Crystals that contain fluorine: electronic permittivity, longitudinal speed of sound and transverse speed of sound

I calculated the electronic permittivity, longitudinal speed of sound and transverse speed of sound of 16 crystals that contain fluorine with PBEsol. The program used was VASP. The results are collected in the table.

| crystal | electronic relative permittivity | longitudinal speed of sound (km/s) | transverse speed of sound (km/s) |
|---|---|---|---|
| TlAgGeF6 (F-43m) | 2.7 | 3.2 | 1.180 |
| Cs4Cl3F (Pm-3m) | 2.4 | 2.7 | 1.428 |
| BaIF (P4/nmm) | 3.9 | 3.2 | 1.745 |
| Zn2CdBr4F2 (I4/mmm) | 3.8 | 3.6 | 1.834 |
| CsKF2 (P4/mmm) | 2.2 | 3.5 | 1.871 |
| Zn3Br4F2 (I4/mmm) | 3.6 | 3.7 | 1.890 |
| RbKAlAgF6 (F-43m) | 2.3 | 4.3 | 1.929 |
| SrZnNF (P4/nmm) | 5.6 | 4.8 | 2.293 |
| Na4IF3 (Pm-3m) | 2.3 | 4.1 | 2.329 |
| SrClF (P4/nmm) | 3.0 | 4.7 | 2.564 |
| KSrCO3F (P-6m2) | 2.4 | 5.1 | 2.725 |
| InF3 (ReO3 type) | 2.1 | 5.9 | 2.980 |
| K2NaAlF6 (Fm-3m) | 2.0 | 5.5 | 3.178 |
| AlIn2F9 (P-3m1) | 2.1 | 6.5 | 3.363 |
| Mg3ZnF8 (Immm) | 2.1 | 6.8 | 3.591 |
| Mg4H3F5 (Imm2) | 2.5 | 7.3 | 4.102 |

The table spans values of the longitudinal speed of sound from 2.7 km/s to 7.3 km/s. The top value is found for Mg4H3F5. The bottom value is found for Cs4Cl3F. In most cases, a higher longitudinal speed of sound goes with a higher transverse speed of sound. Comparing TlAgGeF6 and Cs4Cl3F shows an exception. The longitudinal speed of sound is higher for TlAgGeF6 (3.2 km/s) than for Cs4Cl3F (2.7 km/s). The transverse speed of sound, however, is lower for TlAgGeF6 (1.180 km/s) than for Cs4Cl3F (1.428 km/s).